## Computed effective hole mass, density and minimum direct gap of crystals that contain titanium

Calculated effective hole mass, density and minimum direct gap for 6 crystals that contain titanium are given in the table. The calculations used PBE+U as implemented in Quantum ESPRESSO.

```
crystal    structure  hole mass (mₑ)  density (g/cm³)  minimum direct gap (eV)
HfTiPb2O6       P4mm            0.58              8.8                     2.87
HfTiPb2O6        R3m            0.68              8.9                     2.90
BaTiPbO4        I4mm            0.82              7.1                     2.63
CaTi2PbO6       I4mm            0.82              5.4                     2.70
MgTi2PbO6       I4mm            0.85              5.1                     3.11
BaCaTiO4        I4mm            1.39              4.8                     2.54
```

The highest density in the table belongs to HfTiPb2O6 (R3m) (8.9 g/cm³), and the lowest to BaCaTiO4 (4.8 g/cm³). Crystals with a larger effective hole mass tend to have a lower density, although the trend is not strict. One departure from the trend: HfTiPb2O6 (R3m) has a larger effective hole mass than HfTiPb2O6 (P4mm) (0.68 mₑ versus 0.58 mₑ), while its density is higher (8.9 g/cm³ versus 8.8 g/cm³).